Calculated density of states near the Fermi level, distance to the site's neighbours and change in volume per atom of point defects in crystals that contain aluminium

17 point defects in crystals that contain aluminium listed. Their density of states near the Fermi level, distance to the site's neighbours and change in volume per atom were calculated with PBE, run in VASP.

```
crystal    crystal structure                      defect  DOS within 0.4 eV of the Fermi level (states/eV per atom)  mean distance to neighbours (Å)  change in volume (%)
Al10WMo                 P312  Pb-doped, cell of 36 atoms                                                       0.21                           2.9120                   2.6
AlIn3P2N2               Cmm2                    16.7% Hg                                                       0.16                           2.4597                  −0.1
AlRu               CsCl type                      25% Nb                                                       0.55                           2.6396                   4.6
Al2Ir                 P4/mmm  Ag-doped, cell of 24 atoms                                                       0.37                           2.6723                   1.6
NbAlWC                 P-6m2   N-doped, cell of 32 atoms                                                       0.49                           2.1672                  −0.3
TaAl3             Cu3Au type  Au-doped, cell of 32 atoms                                                       0.56                           2.8494                   0.2
Li3Al2                  R-3m  Si-doped, cell of 35 atoms                                                       0.18                           2.9008                  −1.2
Al3PN2                  P3m1  Zn-doped, cell of 36 atoms                                                       0.07                           2.1374                   0.3
Al6CoAg3                P3m1  Cd-doped, cell of 30 atoms                                                       0.24                           2.5919                   1.2
Hf5Al2C3                R-3m                    6.67% Ta                                                       0.28                           2.3060                  −1.0
Al                       fcc  Ag-doped, cell of 36 atoms                                                       0.40                           2.8721                   0.2
Al3Pd2                 P-3m1  Au-doped, cell of 30 atoms                                                       0.24                           2.7668                   0.7
ZnAl4Pd                 I422  Ga-doped, cell of 24 atoms                                                       0.33                           2.6763                   0.5
Al4CuRh                 I422  Zn-doped, cell of 24 atoms                                                       0.42                           2.9753                   0.1
ZrAl3                 I4/mmm  Cd-doped, cell of 32 atoms                                                       0.28                           2.9599                   1.2
Nb4AlC3             P6_3/mmc                    12.5% Hf                                                       0.25                           2.2246                   1.3
Al2NiCu               P4/mmm  Pt-doped, cell of 32 atoms                                                       0.26                           2.7679                   0.9
```

Zn-doped Al4CuRh has the largest distance to the site's neighbours in the table, 2.9753 Å. Zn-doped Al3PN2 has the smallest, 2.1374 Å. Distance to the site's neighbours shows no clear dependence on density of states near the Fermi level in these rows. Average distance to the site's neighbours: 2.2326 Å over the 3 crystals that contain carbon, 2.7272 Å over all others.